For 14 crystals of three elements, the mean nearest-neighbour distance and density were computed with HISS. The program used was the unnamed code. The table summarises the results. The mean atomic mass is included for comparison. It is fixed by the formula and is not a computed result.

```
crystal	structure	mean atomic mass (u)	mean nearest-neighbour distance (Å)	density (g/cm³)
Pb2SeS	P4/mmm	131.36	3.0257	7.86
LuIn3C3	P6_3/mmc	79.35	2.2812	8.44
BaPbO3	R3m	78.51	2.2932	8.58
TiSiC2	P-4m2	24.99	1.9306	3.60
GaIn6P7	R3	69.68	2.4728	4.75
LiInSe2	I4_1/amd	69.93	2.6664	5.35
HfSiC2	P-4m2	57.65	1.9898	7.40
BaTiSe3	P4mm	84.42	2.6318	5.44
ScIn3C3	P6_3/mmc	60.78	2.2546	6.70
MgCdGe	half-Heusler	69.78	2.7710	5.31
Pb2SeS	P4/nmm	131.36	2.9685	7.86
ZrSiC2	P-4m2	35.83	1.9947	4.54
Ti4C3N	Pm-3m	30.19	2.1318	5.17
Hf4C3N	Pm-3m	95.50	2.3011	13.02
```

The mean nearest-neighbour distance ranges from 1.9306 Å for TiSiC2 to 3.0257 Å for Pb2SeS (P4/mmm). The table suggests a connection between mean atomic mass and mean nearest-neighbour distance. Crystals with a higher mean atomic mass usually show a larger mean nearest-neighbour distance as well. The trend does not hold for Hf4C3N and MgCdGe. Although the mean atomic mass of Hf4C3N is higher (95.50 u compared with 69.78 u), its mean nearest-neighbour distance of 2.3011 Å is smaller than the 2.7710 Å of MgCdGe. As we go down the group in the series TiSiC2 1.9306 Å, ZrSiC2 1.9947 Å, HfSiC2 1.9898 Å, the mean nearest-neighbour distance does not follow a steady trend.